Calculated maximum atomic spin moment and maximum gap near the Fermi level for point defects in crystals that contain oxygen

We ran PBE+D3 calculations in VASP for 7 point defects in crystals that contain oxygen. The table gives the resulting maximum atomic spin moment and maximum gap near the Fermi level for each of them. Before these calculations, all structures were relaxed with PBE.

```
crystal  crystal structure                                      defect  max. spin moment of an atom (μB)  max. gap near the Fermi level (eV)
Al2O3                 Pbcn                Al vacancy, cell of 39 atoms                             0.389                                 4.9
SiO2                 I-42d  middle pair of N dopants, cell of 24 atoms                             0.551                                 3.9
Si2GeO6                 C2                  Ag-doped, cell of 36 atoms                             0.180                                 3.1
NaNO3                  R32                  Si-doped, cell of 45 atoms                             0.193                                 2.8
La2O3                P-3m1                  As-doped, cell of 30 atoms                             0.314                                 2.5
MgGeO3                C2/m                Mg vacancy, cell of 29 atoms                             0.425                                 2.5
AlGaO3                 R32                                     16.7% N                             0.516                                 2.3
```

For these crystals, the maximum atomic spin moment and the maximum gap near the Fermi level appear to be unrelated. The Al vacancy in Al2O3 has the largest maximum gap near the Fermi level of all entries (4.9 eV), while AlGaO3 with 16.7% N has the smallest (2.3 eV).